### Table of formation energy and volume per atom for crystals of space group R-3m

Formation energy and volume per atom were calculated for 19 crystals of space group R-3m with PBEsol in SIESTA 5.4.2 and are collected below. Mean atomic mass is not a calculated result. It follows from the formula.

```
crystal     formation energy (eV/atom)  volume per atom (Å³)  mean atomic mass (u)
NiAg                              0.33                  13.6                    83
AgSn2                             0.04                  25.2                   115
AgSn2As2                          0.02                  23.3                    99
SnBi3                             0.02                  32.1                   186
Ag5Pt3                           -0.01                  15.9                   141
GeBi2Te4                         -0.04                  31.0                   143
TaVSi2                           -0.06                  15.4                    72
Li6ZnCd                          -0.12                  16.1                    27
Hf2NiRuSi2                       -0.39                  17.0                    95
Sn2SeS3                          -0.44                  24.6                    69
Zr4WC5                           -0.78                  12.2                    61
Ti4WC5                           -0.81                  10.0                    44
TaHgS2                           -0.83                  19.6                   111
Hf4WC5                           -0.86                  11.8                    96
Fe5NiO8                          -1.21                  10.3                    33
Nb2CO                            -1.32                  11.3                    53
GaIn3Cd2O8                       -1.67                  13.5                    55
ZrVN2                            -1.76                  10.2                    43
Ti5CN4                           -1.98                   9.5                    31
```

Where the mean atomic mass is higher, the volume per atom is mostly larger too. Counterexample: mean atomic mass of Hf4WC5 is higher than that of Li6ZnCd (96 u, 27 u), yet the volume per atom of Hf4WC5 is smaller (11.8 Å³, 16.1 Å³). Ti4WC5 10.0 Å³, Zr4WC5 12.2 Å³, Hf4WC5 11.8 Å³. No steady trend in volume per atom down the group. The mean atomic mass of Ag5Pt3 (141 u) is close to that of GeBi2Te4 (143 u), but their volume per atom values are 15.9 Å³ and 31.0 Å³.